Calculated formation energy, elastic constant C33 and elastic constant C11 of crystals of space group P-6

Below are 12 crystals of space group P-6 with their formation energy, elastic constant C33 and elastic constant C11, all calculated with PET-MAD-S 1.6 using UPET.

| crystal | formation energy (eV/atom) | C33 (GPa) | C11 (GPa) |
|---|---|---|---|
| Ge3Sn3P8 | 0.085 | 101 | 66.1 |
| Ca3Ag3BiP2 | -0.760 | 107 | 102.5 |
| Ca3Ag3SbP2 | -0.824 | 112 | 108.1 |
| La2Br3F3 | -3.412 | 113 | 82.8 |
| Pd6Si2Ge | -0.644 | 166 | 224.1 |
| Ga2Pt6Ge | -0.463 | 197 | 203.7 |
| GaPt6SiGe | -0.528 | 197 | 234.9 |
| Ge3Sn3P2N6 | 0.177 | 238 | 136.2 |
| Hf3Ru3As2P | -0.950 | 290 | 311.2 |
| Ge3Sn3N8 | 0.051 | 295 | 174.9 |
| NbVN2 | -1.212 | 636 | 525.5 |
| TaMoC2 | -0.090 | 670 | 431.1 |

The elastic constant C11 ranges from 66.1 GPa for Ge3Sn3P8 to 525.5 GPa for NbVN2. Where the elastic constant C11 is higher, the elastic constant C33 tends to be higher as well. Pd6Si2Ge breaks this tendency: its elastic constant C11 is higher than that of Ge3Sn3P2N6 (224.1 GPa against 136.2 GPa), yet its elastic constant C33 is lower (166 GPa against 238 GPa). The 5 crystals that contain phosphorus have a mean elastic constant C11 of 144.8 GPa, the others one of 268.1 GPa.